### Crystals of space group P-4m2: calculated Debye temperature, elastic constant C44 and entropy at 298 K

Gathered in the table are 11 crystals of space group P-4m2, together with their Debye temperature, elastic constant C44 and entropy at 298 K as calculated with UPET using PET-OMAD-S.

```
crystal   elastic Debye temperature (K)  C44 (GPa)  entropy at 298 K (J/(K·mol of atoms))
GaAlN2                              708      150.4                                   13.7
Si7Ge                               513       61.2                                   21.6
GaIn3N4                             399       80.4                                   21.7
Al3InP4                             417       48.4                                   24.4
GaBAs2                              413       69.6                                   25.3
Al2SbP                              353       42.2                                   27.5
SiGe3                               358       53.0                                   29.5
In4AsP3                             274       40.1                                   33.9
ZnCd3S4                             241       28.0                                   34.7
GaInAs2                             261       37.7                                   37.0
Cd4Te3Se                            161       19.5                                   46.6
```

In most of these crystals a higher entropy at 298 K is matched by a lower Debye temperature, although this holds as a tendency rather than a rule. One departure from the trend concerns Al3InP4 and GaIn3N4. Although the entropy at 298 K of Al3InP4 is higher, at 24.4 J/(K·mol of atoms) compared with 21.7 J/(K·mol of atoms), its Debye temperature is higher, 417 K against 399 K. For the 3 crystals that contain aluminium, the mean entropy at 298 K comes to 21.9 J/(K·mol of atoms), and for the remaining crystals to 31.3 J/(K·mol of atoms).